## Crystals of space group R3m: Fermi velocity and density of states near the Fermi level

The Fermi velocity and density of states near the Fermi level listed here for 7 crystals of space group R3m are calculated values. We obtained them with SCAN in VASP 6.6.1. Before these calculations, all structures had been relaxed with PBEsol. The mean atomic mass is included for reference. It follows from the formula and involves no calculation of the crystal.

```
crystal   mean Fermi velocity (×10⁵ m/s)  DOS within 0.2 eV of the Fermi level (states/eV per atom)  mean atomic mass (u)
SiPbBi2                             6.29                                                       0.40                   163
CdHgTeSe                            5.29                                                       0.48                   130
NbGe2Sb                             3.85                                                       0.53                    90
CdSiAs2                             3.70                                                       0.25                    73
VGe2Sb                              2.66                                                       0.71                    79
Mn2NiCu                             2.48                                                       1.17                    58
Fe2AsI                              2.40                                                       0.45                    78
```

As a rule, the Fermi velocity is higher where the mean atomic mass is higher. This is a tendency, not a strict law. VGe2Sb and CdSiAs2 go against this tendency. VGe2Sb has the higher mean atomic mass of the two (79 u against 73 u), yet its Fermi velocity (2.66 ×10⁵ m/s) is lower than that of CdSiAs2 (3.70 ×10⁵ m/s). The highest Fermi velocity here is that of SiPbBi2, 6.29 ×10⁵ m/s, and the lowest is that of Fe2AsI, 2.40 ×10⁵ m/s.